For 17 films that contain oxygen, the electron affinity, ionisation energy and mean nearest-neighbour distance were calculated with PBE. The program used was VASP 6.6.1. The table below shows the results.

```
crystal         crystal structure                    film  electron affinity (eV)  ionisation energy (eV)  mean nearest-neighbour distance (Å)
ZrSiO4(110)              I4_1/amd                   7.1 Å                    3.65                    7.76                                 1.73
NiAs2O6(11-20)              P-31m                   4.9 Å                    6.33                    7.12                                 1.80
NiWO4(001)                   P2/c                   7.4 Å                    6.04                    6.59                                 1.86
GeO2(100)                  rutile                  11.2 Å                    6.50                    8.28                                 1.88
NbCrO4(110)                I4_1md                   7.0 Å                    5.34                    6.13                                 1.91
YNbO4(010)                   C2/c                  11.1 Å                    3.66                    7.11                                 1.94
ZnO(11-20)               wurtzite                   8.2 Å                    4.78                    6.08                                 1.95
LaAlO3(100)                I4/mcm                   8.1 Å                    2.40                    6.08                                 1.98
Zn3SO2(110)                Cmc2_1                  15.5 Å                    4.79                    6.34                                 2.04
GaBiO3(001)                  C2/m                   6.9 Å                    3.12                    5.34                                 2.06
ScInO3(10-10)            P6_3/mmc                   9.0 Å                    4.20                    5.63                                 2.08
In2O3(0001)                  R-3c                   9.8 Å                    5.10                    6.42                                 2.11
Mg3ZnO4(110)               P4/mmm                   6.4 Å                    2.60                    4.85                                 2.12
CuBiSeO(100)               P4/nmm                   4.0 Å                    3.48                    3.92                                 2.25
LaYO3(11-20)                 P3m1                   9.5 Å                    1.34                    4.10                                 2.26
Y2SeO2(11-20)               P-3m1                   5.8 Å                    2.44                    4.20                                 2.35
CsRbO(11-20)                    –  8 Å, Rb at the surface                    1.45                    1.83                                 2.62
```

Crystals with a larger mean nearest-neighbour distance mostly have a lower ionisation energy. This is a tendency, not a strict rule. In2O3(0001) and ZnO(11-20) do not follow this tendency. In2O3(0001) has the larger mean nearest-neighbour distance (2.11 Å against 1.95 Å), but its ionisation energy is higher (6.42 eV against 6.08 eV).